**Films that contain tellurium: minimum direct gap and ionisation energy**

The table lists the minimum direct gap and ionisation energy of 11 films that contain tellurium. All values were calculated with PBE in VASP 6.6.1. Before these calculations, the structures were relaxed with PBEsol.

| crystal | crystal structure | film | minimum direct gap (eV) | ionisation energy (eV) |
|---|---|---|---|---|
| SnTe(001) | rock salt | 15.7 Å | 0.25 | 4.0 |
| Ge3Sn2Te3Se2(010) | Cm | 6.3 Å | 0.27 | 4.4 |
| ScGe2SbTe5(010) | Cm | 5.9 Å | 0.99 | 4.6 |
| RbAuTe(001) | Pmma | 14.4 Å | 1.00 | 3.5 |
| Pb3Te2S(100) | I4/mmm | 4.5 Å | 1.16 | 4.7 |
| RbHfAgTe3(010) | P2_1/m | 8.3 Å | 1.27 | 4.6 |
| Sc2TeSeO(11-20) | R3m | 3.7 Å | 1.44 | 5.6 |
| Cd2TeS(11-20) | P3m1 | 8.7 Å | 1.61 | 5.5 |
| ZnCdTe2(11-20) | – | 9 Å, Te at the surface | 1.64 | 5.2 |
| ZnTe(11-20) | wurtzite | 12.8 Å | 1.89 | 5.2 |
| Zn2TeS(11-20) | P3m1 | 8.1 Å | 2.04 | 5.5 |

Where the minimum direct gap is larger, the ionisation energy is usually higher too. The tendency does not hold for ZnTe(11-20) and Sc2TeSeO(11-20). Although the minimum direct gap of ZnTe(11-20) is larger (1.89 eV against 1.44 eV), its ionisation energy is lower (5.2 eV against 5.6 eV). A second deviation occurs for RbAuTe(001) and Ge3Sn2Te3Se2(010). Although the minimum direct gap of RbAuTe(001) is larger (1.00 eV against 0.27 eV), its ionisation energy is lower (3.5 eV against 4.4 eV).